What you see in the table are the change in volume per atom, substitution energy and distance to the site's neighbours of 8 tin-doped crystals, calculated with PET-OMAD-S using UPET 0.3.1.

```
crystal	crystal structure	defect	change in volume (%)	substitution energy (eV)	mean distance to neighbours (Å)
Pt	fcc	Sn-doped, cell of 27 atoms	0.96	-1.422	2.78
GaInN2	R3m	Sn-doped, cell of 28 atoms	-0.11	-0.137	2.06
BiSb3	R3m	Sn-doped, cell of 28 atoms	-0.20	-0.076	3.10
Cr2AlC	P6_3/mmc	Sn-doped, cell of 32 atoms	1.61	0.870	2.77
RuSi	CsCl type	Sn-doped, cell of 32 atoms	2.19	2.108	2.61
Ti2AlN	P6_3/mmc	Sn-doped, cell of 32 atoms	1.92	3.962	2.48
Ba2TiNbO6	P4/mmm	Sn-doped, cell of 40 atoms	1.45	4.907	2.07
Mg2ZnO3	P-3m1	Sn-doped, +1.2% biaxial strain in the (0001) plane, cell of 24 atoms	3.63	5.889	2.29
```

As a rough pattern, crystals with a higher substitution energy also tend to have a larger change in volume per atom, though not every pair follows it. Sn-doped BiSb3 and Sn-doped Pt go against the trend. Sn-doped BiSb3 has the higher substitution energy of the two (-0.076 eV versus -1.422 eV), but its change in volume per atom of -0.20 % is smaller than the 0.96 % we get for Sn-doped Pt. Of all the crystals here, Sn-doped Mg2ZnO3 has the highest substitution energy, at 5.889 eV, and Sn-doped Pt has the lowest, at -1.422 eV. All defects here are neutral. Their energies assume that atoms are exchanged with the pure elements.